Calculated density of states near the Fermi level and work function for films with (010) faces

Calculations with PBE in CP2K 2026.2 give the density of states near the Fermi level and work function shown here. The set holds 10 films with (010) faces. The structures were relaxed beforehand with PBEsol, a different method.

| crystal | crystal structure | film | DOS within 0.2 eV of the Fermi level (states/eV per atom) | work function (eV) |
|---|---|---|---|---|
| Ta2VC3(010) | Immm | 8.7 Å | 0.35 | 3.9 |
| ScTaPt2(010) | Amm2 | 8.7 Å | 0.45 | 3.9 |
| NiPtSiGe(010) | P2_1/m | 3.5 Å | 0.49 | 4.3 |
| ZrTiSi2(010) | P2_1/m | 5.5 Å | 0.53 | 4.0 |
| WSiGe(010) | Pmmn | 16.0 Å | 0.53 | 4.5 |
| Ta2NbN3(010) | Amm2 | 5.9 Å | 0.56 | 4.3 |
| AlNi2As(010) | Pmc2_1 | 5.6 Å | 0.58 | 4.6 |
| Al2CoPt(010) | Pmc2_1 | 20.6 Å | 0.69 | 4.9 |
| WMo(010) | Imma | 8.9 Å | 0.78 | 4.8 |
| AgW3(010) | Cmmm | 4.4 Å | 1.03 | 4.5 |

In most cases, the density of states near the Fermi level is higher when the work function is larger. This is a tendency, not a law. Not every crystal fits. Al2CoPt(010) has a larger work function than AgW3(010) (4.9 eV against 4.5 eV), but a lower density of states near the Fermi level (0.69 states/eV per atom against 1.03 states/eV per atom).